Table of mean nearest-neighbour distance and bulk modulus for crystals of space group R3m

This table holds 11 crystals of space group R3m. Its columns give the mean nearest-neighbour distance and bulk modulus. All values came from PET-MAD-S 1.6 calculations in UPET 0.3.1.

| crystal | mean nearest-neighbour distance (Å) | bulk modulus (GPa) |
|---|---|---|
| InBPN | 1.813 | 135.8 |
| Al3GaSb3As | 2.569 | 54.0 |
| NbAuGeC | 2.205 | 123.3 |
| Ga4In3As7 | 2.493 | 58.6 |
| Si4Ge7Sn3 | 2.470 | 64.0 |
| In4Au3P7 | 2.462 | 78.0 |
| LuAuPF | 2.363 | 151.6 |
| MgHgS2 | 2.485 | 55.8 |
| GaAlAs2 | 2.457 | 66.5 |
| In5As4P | 2.615 | 57.3 |
| ZrMoCN | 2.210 | 264.1 |

A higher bulk modulus generally went with a smaller mean nearest-neighbour distance. This was a tendency, not a strict rule. LuAuPF went against this. Its bulk modulus was higher than that of NbAuGeC (151.6 GPa against 123.3 GPa). Yet its mean nearest-neighbour distance was larger: 2.363 Å against 2.205 Å.